The following table gives calculated band gaps for 11 crystals that contain sulfur. The calculations used LDA as implemented in FLEUR MaX-R8.1. The geometries used here come from an earlier relaxation with PBE. The mean atomic mass is given by the composition alone and requires no calculation of the crystal.

| crystal | structure | band gap (eV) | mean atomic mass (u) |
|---|---|---|---|
| KYS2 | R-3m | 2.163 | 48.03 |
| ZnS | P6_3mc | 1.788 | 48.72 |
| Al2CS | R3m | 0.853 | 24.51 |
| Zn3Cd5SeS7 | P3m1 | 0.434 | 66.35 |
| Zn2SO | P-4m2 | 0.397 | 44.70 |
| Pb2SeS | P4/mmm | 0.249 | 131.36 |
| CdHgSeS | P222_1 | 0.000 | 106.01 |
| Hg2TeS | R-3m | 0.000 | 140.21 |
| Hg2TeS | P-4m2 | 0.000 | 140.21 |
| Ge2SeS | P4/mmm | 0.000 | 64.07 |
| KDyS2 | R-3m | 0.000 | 66.43 |

A mean band gap of 0.000 eV applies to the 3 crystals that contain mercury, while the rest average 0.735 eV. Where the band gap is larger, the mean atomic mass is usually lower. Pb2SeS has a larger band gap than Ge2SeS (0.249 eV against 0.000 eV), yet its mean atomic mass is higher, at 131.36 u against 64.07 u. Band gaps calculated with LDA are usually smaller than measured values.